For 11 crystals that contain silicon, the effective hole mass and mean nearest-neighbour distance were calculated with BEEF-vdW in VASP, and the results are collected below.

```
crystal      structure  hole mass (mₑ)  mean nearest-neighbour distance (Å)
La2Si2O7          C2/m             2.5                                1.785
Sr2SiGeO6       P4/mmm             1.0                                2.018
Sr2SiGeO6         Pmma             1.2                                2.020
Sr2SiO4         I4/mmm             1.3                                2.052
HfSiS4        I4_1/amd             1.1                                2.213
Y2Si2S7           C2/m             1.0                                2.233
MgBeSi2As4         I-4             0.2                                2.375
Y2Si2Se7          C2/m             0.5                                2.391
MgCu2SiSe4       I-42m             0.4                                2.400
MgCuAgSiSe4        I-4             0.3                                2.428
MgAg2SiSe4       I-42m             0.9                                2.456
```

On the whole, the effective hole mass is smaller where the mean nearest-neighbour distance is larger, although the rule is not strict. Not every pair fits, however. Compared with MgBeSi2As4, MgAg2SiSe4 has the larger mean nearest-neighbour distance, 2.456 Å against 2.375 Å, and still its effective hole mass of 0.9 mₑ is larger than the 0.2 mₑ of MgBeSi2As4. The largest effective hole mass belongs to La2Si2O7 (2.5 mₑ) and the smallest to MgBeSi2As4 (0.2 mₑ).